This memo covers 12 fluorine-doped crystals that contain oxygen. Their substitution energy, distance to the site's neighbours and maximum gap near the Fermi level were calculated with VASP 6.6.1 using PBEsol, and the results are tabulated below.

| crystal | crystal structure | defect | substitution energy (eV) | mean distance to neighbours (Å) | max. gap near the Fermi level (eV) |
|---|---|---|---|---|---|
| SiO2 | rutile | F-doped, cell of 24 atoms | 4.553 | 1.97 | 4.22 |
| SrHfO3 | I4/mcm | F-doped, cell of 30 atoms | 1.746 | 2.20 | 4.17 |
| ZrO2 | P4_2/nmc | F-doped, cell of 24 atoms | 1.624 | 2.17 | 3.93 |
| BaSr2Hf3O9 | P4/mmm | F-doped, cell of 30 atoms | 1.425 | 2.24 | 3.67 |
| YScO3 | R32 | F-doped, cell of 30 atoms | 1.399 | 2.37 | 4.21 |
| AlAgO2 | P6_3/mmc | F-doped, cell of 32 atoms | 0.757 | 2.09 | 1.10 |
| ScAlIn2O6 | P-6m2 | F-doped, cell of 30 atoms | 0.553 | 1.91 | 1.97 |
| NiO | R-3m | F-doped, cell of 28 atoms | 0.449 | 2.16 | 0.61 |
| NbNO | P2_1/c | F-doped, cell of 24 atoms | 0.146 | 2.17 | 1.56 |
| ZrTiPb2O6 | I4mm | F-doped, cell of 30 atoms | −0.025 | 2.22 | 2.40 |
| SrTiO3 | P4/mbm | F-doped, cell of 30 atoms | −0.421 | 2.09 | 1.94 |
| BaSrTi2O6 | Amm2 | F-doped, cell of 30 atoms | −0.619 | 2.17 | 1.91 |

At the top of the range for substitution energy is F-doped SiO2, with 4.553 eV. At the bottom is F-doped BaSrTi2O6, with −0.619 eV. Crystals whose substitution energy is higher mostly show a larger maximum gap near the Fermi level as well. This does not hold for every pair. F-doped AlAgO2 has the higher substitution energy (0.757 eV against −0.025 eV for F-doped ZrTiPb2O6), yet its maximum gap near the Fermi level is smaller: 1.10 eV against 2.40 eV. Energies are for neutral defects, referenced to the pure elements as the source and sink of atoms.